Outward shift of the neighbours and defect formation energy across point defects in crystals that contain tantalum

Here are 9 point defects in crystals that contain tantalum, each with its outward shift of the neighbours and defect formation energy. The numbers come from calculations with rVV10, run in the unnamed plane-wave code.

```
crystal	crystal structure	defect	mean outward shift of neighbours (Å)	defect formation energy (eV)
TaMoSe4	Cm	Se vacancy (site 1 of 4), cell of 35 atoms	0.210	2.7
TaSn2Se4S2	P3m1	Ta vacancy, cell of 35 atoms	0.050	2.3
Hf3TaTeSe7	P3m1	Se vacancy (site 5 of 7), cell of 35 atoms	0.304	3.6
TaPt3Se4S4	P3m1	Pt vacancy (site 1 of 3), cell of 35 atoms	0.095	3.3
TaS2	R3m	Ta vacancy (site 1 of 2), cell of 23 atoms	-0.065	0.8
Hf2TaSnS8	P3m1	Sn-on-Hf antisite (site 1 of 2), cell of 48 atoms	0.047	4.1
TaWSe2S2	P3m1	Ta vacancy, cell of 23 atoms	0.032	3.7
TaWSeS3	P3m1	S-on-Ta antisite (next to 6 S), cell of 36 atoms	0.138	5.0
TaWMo2S8	Pmm2	Mo-on-S antisite (next to 2 Mo and 1 W), cell of 24 atoms	-0.175	4.3
```

At the top of the defect formation energy scale sits the S-on-Ta antisite in TaWSeS3, with 5.0 eV. At the bottom sits the Ta vacancy in TaS2, with 0.8 eV. There is no clear link between the defect formation energy and the outward shift of the neighbours in these crystals. Crystals that contain tungsten number 3 here. They have a mean defect formation energy of 4.3 eV, while the others have one of 2.8 eV. No defect here is charged. Atoms added or removed are exchanged with the pure elements.